**Crystals of space group I4_1/amd that contain indium: band gap and lattice parameter a**

Listed are 9 crystals of space group I4_1/amd that contain indium together with their band gap and lattice parameter a. The numbers come from calculations with r2SCAN, run in VASP. The mean atomic mass column is derived from the formula and is not a computed property.

```
crystal  band gap (eV)  a (Å)  mean atomic mass (u)
LiInO2            2.56   4.33                    38
LiInS2            1.38   5.33                    46
ScInN2            1.88   4.60                    47
YInN2             1.63   4.85                    58
LiInSe2           0.75   5.61                    70
LuInN2            1.55   4.76                    79
InCuSe2           0.00   5.48                    84
InAgSe2           0.00   5.62                    95
In                0.00   5.95                   115
```

The band gap mostly runs against the lattice parameter a. Crystals whose lattice parameter a is larger generally show a smaller band gap. YInN2 runs against this trend. Its lattice parameter a is larger than that of LuInN2 (4.85 Å against 4.76 Å), yet its band gap is larger (1.63 eV against 1.55 eV).

In LiInO2 2.56 eV, LiInS2 1.38 eV, LiInSe2 0.75 eV, a single element moves down its group from one entry to the next, and each step brings a drop in the band gap. If you separate out the 3 crystals that contain selenium, their mean band gap comes to 0.25 eV. The remaining crystals have a mean of 1.50 eV.